We calculate the density, mean nearest-neighbour distance and density of states near the Fermi level of 16 crystals of space group Pmm2 that contain copper with PBE in VASP, and the following table reports the results. The calculations do not produce the mean atomic mass. We obtain it from the formula.

\begin{tabular}{lrrrr}
\hline
crystal & density (g/cm³) & mean atomic mass (u) & mean nearest-neighbour distance (Å) & DOS within 0.2 eV of the Fermi level (states/eV per atom) \\
\hline
In2CuAg5 & 9.46 & 104.07 & 2.91 & 0.339 \\
CuAg2Sn & 9.22 & 99.50 & 2.88 & 0.276 \\
CuAg5Bi2 & 10.32 & 127.61 & 2.87 & 0.385 \\
In2NiCuAg4 & 9.46 & 97.92 & 2.82 & 0.401 \\
In3Cu2Au2Sn & 10.06 & 123.03 & 2.75 & 0.332 \\
Cu3Ag3Bi2 & 10.10 & 116.53 & 2.74 & 0.386 \\
CuIrW2 & 17.63 & 155.86 & 2.72 & 0.665 \\
Al2Cu3Ag3 & 7.89 & 71.03 & 2.68 & 0.323 \\
Ni3Cu2AgSn2 & 9.27 & 81.06 & 2.65 & 0.581 \\
Al5Cu3 & 4.68 & 40.69 & 2.64 & 0.334 \\
AlCuRu2 & 8.95 & 73.17 & 2.62 & 0.979 \\
Ni3Cu3Sn2 & 9.15 & 75.52 & 2.61 & 0.547 \\
InCu6Sn & 8.17 & 76.85 & 2.59 & 0.358 \\
Al4NiCu2Pt & 7.55 & 61.10 & 2.55 & 0.246 \\
NiCu2Ru & 9.69 & 71.71 & 2.54 & 1.096 \\
MgCuPCl & 2.81 & 38.57 & 2.33 & 0.256 \\
\hline
\end{tabular}

The table shows a general tendency for the mean atomic mass to rise as the mean nearest-neighbour distance rises. One exception concerns CuAg2Sn and CuIrW2: CuAg2Sn has the larger mean nearest-neighbour distance, 2.88 Å compared with 2.72 Å, but its mean atomic mass, 99.50 u, is lower than the 155.86 u of CuIrW2. Among these crystals, In2CuAg5 has the largest mean nearest-neighbour distance, 2.91 Å, and MgCuPCl the smallest, 2.33 Å.